**Substitution energy and density of states near the Fermi level for point defects in crystals that contain tantalum**

Here we collect 17 point defects in crystals that contain tantalum. For each one the table gives the substitution energy and density of states near the Fermi level, calculated with PBEsol using SIESTA.

| crystal | crystal structure | defect | substitution energy (eV) | DOS within 0.4 eV of the Fermi level (states/eV per atom) |
|---|---|---|---|---|
| TaNbAl6 | C2/m | Ga-doped, cell of 24 atoms | 0.01 | 0.168 |
| Ta3NbS8 | – | As-doped, sheet, cell of 36 atoms | 2.40 | 0.594 |
| TaSn3Se8 | – | Nb-doped, sheet, cell of 24 atoms | -1.37 | 0.332 |
| TaAlNiAg | F-43m | Au-doped, cell of 32 atoms | 0.50 | 0.542 |
| TaNb2CN2 | P-6m2 | Mo-doped, cell of 24 atoms | 0.40 | 0.335 |
| Ta3Ru | P4/mmm | Au-doped, cell of 32 atoms | 1.49 | 0.617 |
| HfTaNb2C4 | P4/mmm | Zr-doped, cell of 32 atoms | -0.63 | 0.305 |
| Ba2LaTaCu2O8 | P4/mmm | Ag-doped, cell of 28 atoms | 1.09 | 0.143 |
| TaNbN2 | P-6 | H-doped, cell of 36 atoms | 3.75 | 0.194 |
| TiTaAl4 | Amm2 | Zn-doped, cell of 36 atoms | 0.01 | 0.425 |
| TaWMo2 | Heusler | Hf-doped, cell of 32 atoms | 0.54 | 0.511 |
| Ta2C | CdI2 type | P-doped, cell of 27 atoms | 1.83 | 0.323 |
| TaNb2C3 | P2/m | W-doped, cell of 24 atoms | 1.67 | 0.345 |
| ScTaN2 | P6_3/mmc | Sb-doped, cell of 32 atoms | 8.36 | 0.053 |
| TaWMoN3 | P3m1 | C-doped, cell of 24 atoms | 0.20 | 0.425 |
| TaVC2 | R-3m | Zr-doped, cell of 28 atoms | -0.24 | 0.413 |
| TaN | P-62m | Zr-doped, cell of 36 atoms | -0.87 | 0.090 |

We do not see any clear link between density of states near the Fermi level and substitution energy for these crystals. The substitution energy ranges from -1.37 eV for Nb-doped TaSn3Se8 up to 8.36 eV for Sb-doped ScTaN2.

For the defect energies, atoms are exchanged with the pure elements, and the defects are neutral.